**Density, Young's modulus and bulk modulus for crystals that contain aluminium**

Below are the density, Young's modulus and bulk modulus of 12 crystals that contain aluminium. All values were calculated at the PET-MAD-S 1.6 level with UPET.

```
crystal         structure  density (g/cm³)  Young's modulus (GPa)  bulk modulus (GPa)
Al2AsP                 C2             3.06                 108.68                  73
NaAlTe2             I-42d             3.75                  21.46                  24
Al4SbAs3            P-43m             3.85                  91.76                  62
RbKAlAgF6           F-43m             4.16                  51.76                  57
ScAl2Ga3As6          P31m             4.39                  73.73                  65
GaAlN2             Pmn2_1             4.75                 295.77                 194
Al2In2Bi3P           Pmm2             6.17                  59.10                  45
AlGa3In4AsN7           Pm             6.28                 176.21                 143
LaAl3Pt              I4mm             6.75                  97.55                  80
TaAl3              I4/mmm             6.96                 245.86                 131
La2Al3Ga3Pd3Pt       P3m1             8.13                 136.54                  99
Ta3Al2C5             C2/m            10.36                 475.78                 277
```

The density and the bulk modulus broadly rise together. Crystals with a higher density mostly also have a higher bulk modulus. One departure from the trend: Al2In2Bi3P has a higher density than Al2AsP (6.17 g/cm³ versus 3.06 g/cm³), while its bulk modulus is lower (45 GPa versus 73 GPa). A mean density of 4.39 g/cm³ is found for the 4 crystals that contain arsenic, compared with 6.38 g/cm³ for the remainder.